Given below are ionisation energy, minimum direct gap, surface energy and electron affinity of 12 films with (100) faces, as calculated with r2SCAN using GPAW.

```
crystal          crystal structure    film  ionisation energy (eV)  minimum direct gap (eV)  surface energy (J/m²)  electron affinity (eV)
YOF(100)                    P4/nmm   7.6 Å                     5.5                      5.0                   1.11                    0.96
Sr2MgWO6(100)                 I4/m   5.6 Å                     5.0                      3.1                   1.23                    1.93
HfO2(100)                 P4_2/nmc   3.5 Å                     6.4                      4.4                   1.13                    2.01
Al3As2P(100)                 I-4m2   4.0 Å                     6.0                      2.7                   0.72                    3.52
GaAlAs2(100)                Pmn2_1   4.0 Å                     5.7                      2.2                   0.63                    3.61
Ga2InSbAs2(100)               Imm2   4.2 Å                     5.3                      1.7                   0.45                    3.69
Mg4HgTe5(100)                  I-4  10.2 Å                     5.8                      2.2                   0.52                    3.78
CdHgS2(100)                 Pmn2_1   6.3 Å                     6.2                      2.0                   0.34                    4.15
In5Sb3P2(100)                 Imm2   6.6 Å                     5.0                      0.8                   0.54                    4.43
GaTlTe2(100)                I4/mcm   8.4 Å                     5.7                      1.2                   0.18                    4.56
B3Sb2As(100)                  Imm2   7.2 Å                     5.1                      0.7                   1.30                    4.57
GeSnO4(100)                P-42_1m   6.9 Å                     8.4                      2.4                   1.27                    6.00
```

The largest electron affinity is found for GeSnO4(100) (6.00 eV), the smallest for YOF(100) (0.96 eV). A larger minimum direct gap mostly goes with a smaller electron affinity here. Compare GeSnO4(100) (minimum direct gap 2.4 eV, electron affinity 6.00 eV) with Ga2InSbAs2(100) (minimum direct gap 1.7 eV, electron affinity 3.69 eV). GeSnO4(100) has the larger minimum direct gap, yet the larger electron affinity. The mean electron affinity is 2.73 eV for the 4 crystals that contain oxygen and 4.04 eV for all others.